## Values of volume per atom and density in a set of crystals of two elements

We calculated the volume per atom and density of 12 crystals of two elements with PBEsol, using SIESTA, and list them in the following table. The mean atomic mass is not a calculated result but follows from the chemical formula.

```
crystal,structure,volume per atom (Å³),mean atomic mass (u),density (g/cm³)
NbMo,P2/m,16.4,94.43,9.554
RuGe2,I4/mmm,15.0,82.11,9.104
InAg,CsCl type,20.3,111.34,9.088
Bi2O3,Pn-3m,17.2,93.19,8.971
ZnO,rock salt,9.5,40.69,7.077
TiZn2,P6_3/mmc,14.2,59.54,6.947
AsTe,rock salt,25.8,101.26,6.514
SnO2,C2/m,14.5,50.24,5.738
GeSn,P3m1,29.3,95.67,5.428
LaSc,P4/mmm,28.8,91.93,5.303
CuF,zinc blende,13.6,41.27,5.025
Si7Sn9,P3m1,28.1,79.06,4.670
```

A larger volume per atom mostly goes with a higher mean atomic mass, though not in every case. Si7Sn9 runs against this trend: its volume per atom is larger than that of NbMo (28.1 Å³ against 16.4 Å³), yet its mean atomic mass is lower (79.06 u against 94.43 u). A further departure occurs for LaSc and InAg: although LaSc has a larger volume per atom (28.8 Å³ versus 20.3 Å³), its mean atomic mass (91.93 u) is lower than that of InAg (111.34 u). Averaged over the 3 crystals that contain oxygen, the volume per atom is 13.7 Å³, against 21.3 Å³ for the rest.